Crystals that contain tin: density, volume per atom and maximum zone-centre phonon frequency without LO shift

Here we have 10 crystals that contain tin, and for each one the density, volume per atom and maximum zone-centre phonon frequency without LO shift were calculated with WC, using SIESTA.

```
crystal    structure  density (g/cm³)  volume per atom (Å³)  max. phonon at Γ, no LO shift (cm⁻¹)
MgSnN2          P3m1            4.913                  14.5                                 642.8
SiSn        wurtzite            4.454                  27.4                                 347.5
Na2MgSn     P6_3/mmc            2.837                  27.7                                 257.5
LiInSnSb2      P-4m2            4.898                  32.8                                 254.0
Nb3V3Sn2         R32            8.276                  16.8                                 237.3
Ni2AgSn        F-43m            9.870                  14.5                                 204.2
AgAuSn3           C2            9.155                  24.0                                 166.7
AuSn2Bi        P-3m1            9.706                  27.5                                 134.3
SnPb3           C2/m           10.388                  29.6                                  98.9
SnTe       rock salt            6.439                  31.8                                  36.5
```

- Of all the crystals here, the maximum zone-centre phonon frequency without LO shift is highest for MgSnN2 (642.8 cm⁻¹) and lowest for SnTe (36.5 cm⁻¹).
- On the whole, the higher the density, the lower the maximum zone-centre phonon frequency without LO shift, as a rule rather than without fail.
- An exception is Ni2AgSn: its density is higher than that of SnTe (9.870 g/cm³ against 6.439 g/cm³), yet its maximum zone-centre phonon frequency without LO shift is higher (204.2 cm⁻¹ against 36.5 cm⁻¹).
- MgSnN2 and LiInSnSb2 have nearly the same density, 4.913 g/cm³ and 4.898 g/cm³, yet their maximum zone-centre phonon frequencies without LO shift are clearly apart, at 642.8 cm⁻¹ and 254.0 cm⁻¹.